### Calculated mean nearest-neighbour distance and surface energy of films that contain nitrogen

The table below gives mean nearest-neighbour distance and surface energy for 18 films that contain nitrogen. All values were obtained from PET-OMAD-S calculations carried out in UPET 0.3.1.

```
crystal          crystal structure    film  mean nearest-neighbour distance (Å)  surface energy (J/m²)
YScInN3(010)                  Imm2   4.7 Å                                 2.24                  0.947
Hf3CN2(001)                 I4/mmm  20.7 Å                                 2.24                  1.228
YZrN2(11-20)                  R-3m  13.2 Å                                 2.23                  2.533
Sc3In2N5(010)                 Immm   9.2 Å                                 2.22                  1.048
Hf2CN(10-10)                 P-3m1   5.4 Å                                 2.20                  2.254
Zr4HfN5(010)                  Immm   4.5 Å                                 2.19                  1.457
Ga3As2N(11-20)                P3m1   5.6 Å                                 2.17                  0.444
Ti2NCl(11-20)                P-6m2   7.5 Å                                 2.14                  1.154
AlInSbN(11-20)                P3m1   5.8 Å                                 2.10                  0.394
InN(110)               zinc blende   3.5 Å                                 2.05                  1.233
Ti4CN(100)                   I-4m2   6.2 Å                                 2.04                  1.954
ScAlInN3(11-20)               P3m1   6.3 Å                                 2.02                  2.066
Ta3N5(001)                    Cmcm  15.5 Å                                 1.96                  1.967
NbCrN(100)                  P4/nmm   4.5 Å                                 1.96                  3.015
NaYZnN2(100)                  I4mm   3.5 Å                                 1.95                  0.815
Ge3N4(0001)                 P6_3/m   7.8 Å                                 1.79                  2.102
KSeCN(010)                    Pbcm   6.7 Å                                 1.72                  0.150
SrN2(110)                   I4/mmm  13.6 Å                                 1.66                  0.330
```

Sorting the crystals by mean nearest-neighbour distance does not bring any clear order into their surface energies.